## Crystals that contain copper: densities of states near the Fermi level

I calculated the densities of states near the Fermi level of 11 crystals that contain copper with LDA in Elk 10.4.9, and the table below lists the results. The crystal structures were relaxed beforehand with r2SCAN, not with the method used here. The mean atomic mass is determined by the formula and is not a computed result.

```
crystal             mean atomic mass (u)  DOS within 0.2 eV of the Fermi level (states/eV per atom)
TiCu2AgMo (I4mm)                   75.76                                                        0.9
AlCoCuW (P4mm)                     83.33                                                        0.6
Cu3Ag (C2/m)                       74.63                                                        0.3
TiTaCu2Ag (I4mm)                   92.76                                                        1.0
Ba2CuO3 (Immm)                     64.37                                                        0.1
InCu4Ag (F-43m)                    79.48                                                        0.4
Cu3AsSe4 (P-43m)                   72.68                                                        0.4
Cu3Ag (Cu3Au type)                 74.63                                                        0.3
TiAlCuIr (F-43m)                   82.65                                                        0.8
Al5Ni3CuRu (P4mm)                  47.56                                                        0.3
Cu7W (Fm-3m)                       78.58                                                        1.0
```

TiCu2AgMo and Cu3Ag (Cu3Au type) have nearly the same mean atomic mass (75.76 u and 74.63 u), but clearly different values of density of states near the Fermi level: 0.9 states/eV per atom and 0.3 states/eV per atom. Where the mean atomic mass is higher, the density of states near the Fermi level tends to be higher too, with some exceptions.

Compare AlCoCuW with Cu7W: the first has the higher mean atomic mass (83.33 u against 78.58 u) and still the lower density of states near the Fermi level (0.6 states/eV per atom against 1.0 states/eV per atom). Averaged over the 3 crystals that contain titanium, the density of states near the Fermi level is 0.9 states/eV per atom. For the rest it is 0.4 states/eV per atom. I cannot tell from these calculations whether every one of these crystals can be made. Some are known only on paper.